**Computed gap between filled and empty levels and maximum atomic spin moment for point defects in crystals that contain aluminium**

For 10 point defects in crystals that contain aluminium, the gap between filled and empty levels and maximum atomic spin moment were calculated with TASK using VASP 6.6.1, and the results are given in the table. The geometries used here had been obtained beforehand by relaxation with r2SCAN.

```
crystal       crystal structure                                      defect  gap between filled and empty levels (eV)  max. spin moment of an atom (μB)
AlN                 zinc blende                  Li-doped, cell of 54 atoms                                      0.00                               0.3
MgZnAl2Ga2O8               Imm2         Mg-on-Ga antisite, cell of 28 atoms                                      0.00                               0.1
Al2Ga4InN7                  R3m   N vacancy (site 3 of 7), cell of 41 atoms                                      0.00                               0.1
Al4Ga2Sb5As                P3m1  Al vacancy (site 2 of 4), cell of 35 atoms                                      0.00                               0.1
Sr3AlO4F                 I4/mcm                  La-doped, cell of 36 atoms                                      0.00                               0.5
Al2O3                      C2/m                  Pb-doped, cell of 40 atoms                                      0.65                               0.2
NbAlO4                     C2/m                  Hf-doped, cell of 36 atoms                                      0.84                               0.6
AlBiO3                      R3c                  Ti-doped, cell of 40 atoms                                      0.93                               0.9
Li3AlGa2O6                 C2/m                  Ni-doped, cell of 48 atoms                                      1.00                               1.0
MgAl2O4                    Cmcm                  Fe-doped, cell of 42 atoms                                      1.15                               3.7
```

The 7 crystals that contain oxygen have a mean gap between filled and empty levels of 0.65 eV, compared with 0.00 eV for the remaining crystals. A broad positive relation between gap between filled and empty levels and maximum atomic spin moment is seen: the crystals with a larger gap between filled and empty levels mostly show a larger maximum atomic spin moment. The tendency does not hold for Pb-doped Al2O3 and La-doped Sr3AlO4F. With a gap between filled and empty levels of 0.65 eV, Pb-doped Al2O3 exceeds La-doped Sr3AlO4F (0.00 eV), but its maximum atomic spin moment, 0.2 μB, is smaller than that of La-doped Sr3AlO4F, 0.5 μB.